We calculated volume per atom and density for 16 elemental crystals with RPBE+D3(BJ), using VASP 6.6.1. The table gives the results.

<table>
<tr><th>crystal</th><th>structure</th><th>volume per atom (Å³)</th><th>density (g/cm³)</th></tr>
<tr><td>Cl</td><td>Cmce</td><td>25.7</td><td>2.3</td></tr>
<tr><td>Si</td><td>diamond</td><td>18.5</td><td>2.5</td></tr>
<tr><td>Si</td><td>P6_3/mmc</td><td>18.5</td><td>2.5</td></tr>
<tr><td>C</td><td>P6_3/mmc</td><td>5.5</td><td>3.6</td></tr>
<tr><td>P</td><td>P4/mmm</td><td>12.0</td><td>4.3</td></tr>
<tr><td>Sn</td><td>diamond</td><td>31.8</td><td>6.2</td></tr>
<tr><td>Fe</td><td>bcc</td><td>10.2</td><td>9.0</td></tr>
<tr><td>Co</td><td>P6_3/mmc</td><td>9.7</td><td>10.1</td></tr>
<tr><td>Ni</td><td>hcp</td><td>9.6</td><td>10.2</td></tr>
<tr><td>Ni</td><td>bcc</td><td>9.6</td><td>10.2</td></tr>
<tr><td>Ni</td><td>fcc</td><td>9.6</td><td>10.2</td></tr>
<tr><td>Rh</td><td>fcc</td><td>12.4</td><td>13.8</td></tr>
<tr><td>Re</td><td>P6_3/mmc</td><td>13.4</td><td>23.0</td></tr>
<tr><td>Pt</td><td>fcc</td><td>13.5</td><td>24.0</td></tr>
<tr><td>Os</td><td>hcp</td><td>13.0</td><td>24.3</td></tr>
<tr><td>Ir</td><td>fcc</td><td>13.0</td><td>24.6</td></tr>
</table>

The volume per atom varies without clear regard to the density. Density follows from the mean atomic mass in u divided by the volume per atom in Å³. The factor 1.6605 converts this to g/cm³. Ir has the highest density in the table, 24.6 g/cm³. The lowest density, 2.3 g/cm³, belongs to Cl.